**The mean nearest-neighbour distance and surface energy of films with (110) faces that contain sulfur**

The table below lists the calculated mean nearest-neighbour distance and surface energy of 10 films with (110) faces that contain sulfur, obtained with PET-MAD-S 1.6 in UPET 0.3.1.

<table>
<tr><th>crystal</th><th>crystal structure</th><th>film</th><th>mean nearest-neighbour distance (Å)</th><th>surface energy (J/m²)</th></tr>
<tr><td>ZnS(110)</td><td>zinc blende</td><td>13.3 Å</td><td>2.2965</td><td>0.5</td></tr>
<tr><td>PbS(110)</td><td>rock salt</td><td>8.3 Å</td><td>2.7336</td><td>0.3</td></tr>
<tr><td>GaCuS2(110)</td><td>I-42d</td><td>7.6 Å</td><td>2.2314</td><td>0.6</td></tr>
<tr><td>Sn2TeS3(110)</td><td>Imm2</td><td>10.9 Å</td><td>2.5924</td><td>0.3</td></tr>
<tr><td>HfSnS4(110)</td><td>Imma</td><td>5.1 Å</td><td>2.4373</td><td>0.5</td></tr>
<tr><td>TiSnS4(110)</td><td>Imma</td><td>7.5 Å</td><td>2.4040</td><td>0.4</td></tr>
<tr><td>Hg2SeS(110)</td><td>Pmc2_1</td><td>11.0 Å</td><td>2.5287</td><td>0.2</td></tr>
<tr><td>Li2S(110)</td><td>antifluorite</td><td>6.0 Å</td><td>2.4035</td><td>0.6</td></tr>
<tr><td>Cd2SeS(110)</td><td>P4/mmm</td><td>8.3 Å</td><td>2.7153</td><td>0.3</td></tr>
<tr><td>GaInS3(110)</td><td>C2/m</td><td>11.0 Å</td><td>2.2972</td><td>0.7</td></tr>
</table>

Looking down the table, the crystals with a higher surface energy mostly show a smaller mean nearest-neighbour distance. Not every crystal follows this pattern. Compare PbS(110) and Hg2SeS(110), whose surface energy values are 0.3 J/m² and 0.2 J/m², respectively. Although the surface energy of PbS(110) is higher, its mean nearest-neighbour distance (2.7336 Å) is larger than that of Hg2SeS(110) (2.5287 Å). Li2S(110) and ZnS(110) also go against the tendency. With 0.6 J/m², Li2S(110) has the higher surface energy of the two (ZnS(110): 0.5 J/m²), but its mean nearest-neighbour distance of 2.4035 Å is larger than the 2.2965 Å found for ZnS(110). The surface energy spans from 0.2 J/m² for Hg2SeS(110) up to 0.7 J/m² for GaInS3(110).